## Computed volume per atom and formation energy for selected crystals that contain palladium

In the table, 10 crystals that contain palladium appear with their volume per atom and formation energy. Each value was calculated with PBEsol in the unnamed code.

```
crystal             volume per atom (Å³)  formation energy (eV/atom)
Ni5PdC2 (C2)                       10.08                      0.0599
NiAu2Pd3Sn2 (Pmm2)                 16.00                     -0.2825
NiPd2Si6 (I4/mmm)                  14.88                     -0.3354
Ti2ZnPd (P4/mmm)                   15.12                     -0.3542
VPdSiGe (Pm)                       14.55                     -0.3843
Pd3Sn (Cu3Au type)                 15.69                     -0.5447
Pd2SiGe (Pmn2_1)                   15.17                     -0.5662
Pd3Pt3Si2Ge (Pm)                   14.41                     -0.6759
MgPd4O8 (R-3m)                     12.39                     -0.7020
PdPt3Si4 (P-1)                     14.80                     -0.7164
```

The largest volume per atom in the table belonged to NiAu2Pd3Sn2, at 16.00 Å³, while Ni5PdC2 had the smallest volume per atom, at 10.08 Å³. The volume per atom did not follow the formation energy in any clear way here.